**Band gap and electron affinity of films that contain phosphorus, calculated values**

Listed in this table are 19 films that contain phosphorus, together with their band gap and electron affinity. All values were calculated with LDA using GPAW. Before these calculations, the structures were relaxed with a different method, r2SCAN.

```
crystal          crystal structure    film  band gap (eV)  electron affinity (eV)
BP(10-10)                 wurtzite   8.3 Å          0.658                     4.7
Al3Ga2P5(010)                   Cm   7.7 Å          1.285                     4.5
AlGa2InP4(010)                  Cm   9.8 Å          1.489                     4.1
Al2AsP(11-20)                  R3m   3.9 Å          2.114                     3.9
Al2Ga2AsP3(010)                 Cm   9.8 Å          0.909                     4.7
CaZn2P2(10-11)               P-3m1   6.1 Å          0.866                     4.2
AlGeP(11-20)                  P3m1   9.8 Å          0.378                     4.8
Cd2PCl(11-20)                 P3m1   6.4 Å          0.997                     4.6
YPO4(110)                 I4_1/amd  12.2 Å          4.745                     2.9
Ga4InP5(010)                    Cm   5.8 Å          0.454                     5.1
Ga2InAsP2(010)                  Cm   8.0 Å          1.164                     4.2
AlPO4(110)                  C222_1   5.1 Å          5.761                     2.9
Ga3Sb2P(100)                  Imm2   8.3 Å          0.806                     4.2
GaAlP2(11-20)                 P3m1   9.6 Å          1.636                     4.2
GaBP2(11-20)                   R3m   3.5 Å          1.476                     4.4
GaIn2AsP2(010)                  Cc  18.5 Å          0.776                     4.5
AlP(11-20)                wurtzite   7.7 Å          1.893                     4.1
OsP2(010)                     Pnnm  14.7 Å          0.502                     5.1
Ca2PI(11-20)                  R-3m   8.6 Å          1.350                     2.7
```

At the upper end of the range in band gap stands AlPO4(110), with 5.761 eV. At the lower end stands AlGeP(11-20), with 0.378 eV. Crystals with a larger electron affinity tend, on the whole, to have a smaller band gap. An exception is found in Al3Ga2P5(010) and CaZn2P2(10-11). The electron affinity of Al3Ga2P5(010) is larger (4.5 eV against 4.2 eV), but its band gap, at 1.285 eV, is larger than that of CaZn2P2(10-11), at 0.866 eV.